Using the unnamed code, r2SCAN+D3(BJ)-ATM calculations were carried out for 15 arsenic-doped crystals. The table holds their calculated distance to the site's neighbours, change in volume per atom and substitution energy.

| crystal | crystal structure | defect | mean distance to neighbours (Å) | change in volume (%) | substitution energy (eV) |
|---|---|---|---|---|---|
| Cu3PSe4 | I-42m | As-doped, cell of 32 atoms | 2.41 | 1.1 | 0.2 |
| PdBi2 | I4/mmm | As-doped, −1.2% biaxial strain in the (001) plane, cell of 27 atoms | 3.34 | -0.9 | 0.2 |
| AlAgSeS | R3m | As-doped, +3% biaxial strain in the (0001) plane, cell of 28 atoms | 2.53 | 0.1 | 0.9 |
| PdPtSi2 | P2_1/m | As-doped, −3% biaxial strain in the (010) plane, cell of 32 atoms | 2.65 | 0.8 | 1.0 |
| HgSe | R3m | As-doped, −1.2% biaxial strain in the (111) plane, cell of 32 atoms | 2.54 | -0.3 | 1.2 |
| TaSiC2 | P3m1 | As-doped, cell of 48 atoms | 2.23 | 2.6 | 1.6 |
| NbS2 | CdI2 type | As-doped, cell of 27 atoms | 2.58 | 0.1 | 1.7 |
| Cd3SeS2 | P3m1 | As-doped, cell of 24 atoms | 2.60 | 0.9 | 2.5 |
| ZrHf2S6 | P-3m1 | As-doped, cell of 36 atoms | 2.70 | -0.3 | 3.0 |
| ZnS | P6_3mc | As-doped, cell of 48 atoms | 2.56 | 1.3 | 4.3 |
| Mg3Nb6O11 | P-3m1 | As-doped, cell of 40 atoms | 2.49 | 3.4 | 6.3 |
| TiO2 | Pnma | As-doped, cell of 24 atoms | 2.48 | 5.5 | 7.2 |
| SiO2 | P4_2/mnm | As-doped, cell of 24 atoms | 1.92 | 4.6 | 7.5 |
| ZrSiO4 | I4_1/amd | As-doped, cell of 48 atoms | 2.13 | 3.5 | 9.4 |
| MgAl2O4 | Cmcm | As-doped, cell of 70 atoms | 2.26 | 4.2 | 11.3 |

- The mean substitution energy was 8.3 eV for the 5 crystals that contain oxygen and 1.7 eV for all other entries.
- The change in volume per atom mostly rose with the substitution energy across the table.
- As-doped ZrHf2S6 (substitution energy 3.0 eV, change in volume per atom -0.3 %) and As-doped Cu3PSe4 (substitution energy 0.2 eV, change in volume per atom 1.1 %) did not fit: the crystal with the higher substitution energy had the smaller change in volume per atom.